**Computed formation energy and density of crystals that contain phosphorus**

This record gives calculated formation energy and density for 13 crystals that contain phosphorus. The calculations were run in CP2K 2026.2 with revPBE+D3(BJ).

| crystal | formation energy (eV/atom) | density (g/cm³) |
|---|---|---|
| AlGaIn4As2P4 (Cm) | -0.2421 | 4.72 |
| Zn2GeP2Cl2 (C2) | -0.2828 | 3.69 |
| Ga2AsP (Cm) | -0.3366 | 4.79 |
| Al2InAsP2 (P3m1) | -0.3338 | 3.80 |
| SnPbAsP (R3m) | 0.1541 | 5.57 |
| In2SbP (R3m) | -0.0426 | 5.31 |
| Al3In2As3P2 (Imm2) | -0.3047 | 4.24 |
| Cs4ZnAsP (R3m) | -0.3214 | 3.65 |
| SnPbSbP (R3m) | 0.1961 | 5.58 |
| SnPbBiP (R3m) | 0.2256 | 6.34 |
| GeSnAsP (Cm) | -0.0199 | 6.04 |
| Ag5PS4I2 (Amm2) | -0.3018 | 5.74 |
| Al2AsP (R-3m) | -0.3170 | 4.09 |

The highest density in the table belonged to SnPbBiP, at 6.34 g/cm³, and the lowest to Cs4ZnAsP, at 3.65 g/cm³. As a rule, where the formation energy was higher, the density was higher too. Against the tendency, Zn2GeP2Cl2 shows a higher formation energy than Ga2AsP (-0.2828 eV/atom vs. -0.3366 eV/atom), while its density is lower (3.69 g/cm³ vs. 4.79 g/cm³). Of the entries, 4 contain tin. Their mean density was 5.88 g/cm³, against 4.45 g/cm³ for the others.